The table below lists the outward shift of the neighbours and maximum shift of a host atom of 18 point defects in crystals that contain arsenic, all calculated with r2SCAN in VASP.

```
crystal     crystal structure                                                      defect  mean outward shift of neighbours (Å)  max. shift of a host atom (Å)
Ga2InAs3                 P3m1           Ga-on-As antisite (site 3 of 6), cell of 36 atoms                                  0.00                           0.02
GaAs                     R-3m                         Ga-on-As antisite, cell of 28 atoms                                 -0.01                           0.02
AlIn5As6                   Cm           Al-on-As antisite (site 1 of 6), cell of 24 atoms                                  0.03                           0.08
AlInAsP                  P3m1                          P-on-Al antisite, cell of 36 atoms                                  0.04                           0.12
In4Sb2AsP                  Pm           As-on-Sb antisite (site 2 of 2), cell of 32 atoms                                 -0.13                           0.15
Ga2In2AsP3                R3m  In-on-Ga antisite (next to 1 As and 3 P), cell of 32 atoms                                  0.12                           0.16
Al4SbAsP2                 R3m  P-on-Al antisite (next to 1 As and 3 Sb), cell of 32 atoms                                  0.08                           0.17
GaIn2AsP2                P3m1                         In-on-As antisite, cell of 24 atoms                                  0.12                           0.20
Al3AsP2                  P3m1                                As vacancy, cell of 23 atoms                                 -0.18                           0.24
AlInSbAs                  R3m                         Sb-on-Al antisite, cell of 28 atoms                                  0.28                           0.31
In5As4P                   R3m                  As vacancy (site 1 of 4), cell of 29 atoms                                 -0.31                           0.33
AlGa5As2N4               P3m1            As-on-N antisite (site 3 of 4), cell of 36 atoms                                  0.32                           0.35
B2AsP                   P-4m2                          As-on-B antisite, cell of 32 atoms                                  0.32                           0.37
Al3In2As5                 R3m                  As vacancy (site 1 of 5), cell of 29 atoms                                 -0.18                           0.41
Ga2AsN                    R3m                  Ga vacancy (4-fold site), cell of 27 atoms                                  0.13                           0.45
Al4Sb3As                I-42m                         Sb-on-Al antisite, cell of 32 atoms                                  0.26                           0.55
AlIn2As2N                Imm2                                 N vacancy, cell of 29 atoms                                  0.24                           0.89
Si3As4                  P-43m                                As vacancy, cell of 27 atoms                                 -0.53                           1.60
```

Splitting the table helps here: the 3 crystals that contain nitrogen reach a mean outward shift of the neighbours of 0.23 Å, and the remaining ones -0.01 Å. We could not find any clear connection between the maximum shift of a host atom and the outward shift of the neighbours in these crystals.